### Crystals that contain aluminium, formation energy and volume per atom

For 12 crystals that contain aluminium, the table gives the formation energy and volume per atom as calculated with PET-OMat-S in UPET. The mean atomic mass requires no calculation beyond the formula.

| crystal | structure | formation energy (eV/atom) | volume per atom (Å³) | mean atomic mass (u) |
|---|---|---|---|---|
| Al2GaN3 | P-3m1 | -0.85 | 8.851 | 28 |
| Al3In2B3N8 | Pm | -0.54 | 10.013 | 28 |
| ScAl2GaN4 | Cm | -1.21 | 11.900 | 28 |
| Sc2AlN3 | R3 | -1.60 | 12.622 | 26 |
| Al6NiPt2Ru3 | Cmmm | -0.83 | 13.656 | 76 |
| AlGa3In4N8 | P3m1 | -0.27 | 13.738 | 50 |
| ScAl2In3N6 | P31m | -0.68 | 13.856 | 44 |
| AlW | WC type | 0.01 | 15.683 | 105 |
| AlGa7Pt4 | Amm2 | -0.62 | 18.044 | 108 |
| Al5AsP4 | R3m | -0.59 | 21.389 | 33 |
| AlInSbAs | P222_1 | -0.21 | 29.670 | 85 |
| AlGa6Sb7 | R3m | -0.14 | 30.051 | 93 |

Crystals with a larger volume per atom mostly have a higher mean atomic mass as well. Al5AsP4 and Al6NiPt2Ru3 run against this tendency. Al5AsP4 has the larger volume per atom, 21.389 Å³ against 13.656 Å³, but its mean atomic mass, 33 u, is lower than the 76 u of Al6NiPt2Ru3. Another counterexample: the volume per atom is larger for Sc2AlN3 (12.622 Å³) than for Al2GaN3 (8.851 Å³), whereas the mean atomic mass is lower for Sc2AlN3 (26 u) than for Al2GaN3 (28 u). Averaged over the 6 crystals that contain nitrogen, the volume per atom is 11.830 Å³. Averaged over the others, it is 21.416 Å³. In the table, AlGa6Sb7 has the largest volume per atom, at 30.051 Å³, and Al2GaN3 has the smallest volume per atom, at 8.851 Å³.